**Effective hole mass and minimum direct gap across crystals that contain tin**

For 14 crystals that contain tin, effective hole mass and minimum direct gap were calculated with PBE, using CP2K 2026.2. The results are tabulated below.

```
crystal             hole mass (mₑ)  minimum direct gap (eV)
Tl2SnPbI6 (P4/mmm)            0.08                    0.771
Si11Sn (C2)                   0.21                    0.695
GeSnSeS (R3m)                 0.26                    0.333
GeSnC2 (P3m1)                 0.39                    1.801
La2SnPbS6 (I4/m)              0.62                    1.027
GeSnN2 (P2_1/c)               0.67                    1.584
Sr3Ti2SnO9 (P-3m1)            1.15                    2.600
Ba3Zr2SnO9 (P-3m1)            1.17                    4.021
Cs2SnICl5 (I4mm)              1.26                    1.588
Hf3SnO8 (Cmmm)                1.86                    2.722
SiGe2SnO8 (P3)                2.48                    2.748
Mg4SiSnO8 (P2/m)              2.60                    3.347
SrSnB2O6 (R-3)                3.09                    4.034
VAlSn2O8 (I-4)                4.42                    1.413
```

A larger effective hole mass generally goes with a larger minimum direct gap, though not in every case. The tendency does not hold for VAlSn2O8 and Ba3Zr2SnO9. Despite a larger effective hole mass (4.42 mₑ against 1.17 mₑ), VAlSn2O8 has a smaller minimum direct gap, 1.413 eV against 4.021 eV. Averaged over the 7 crystals that contain oxygen, minimum direct gap is 2.984 eV. Over the remaining crystals it is 1.114 eV. At the top of the minimum direct gap range is SrSnB2O6 with 4.034 eV. At the bottom is GeSnSeS with 0.333 eV.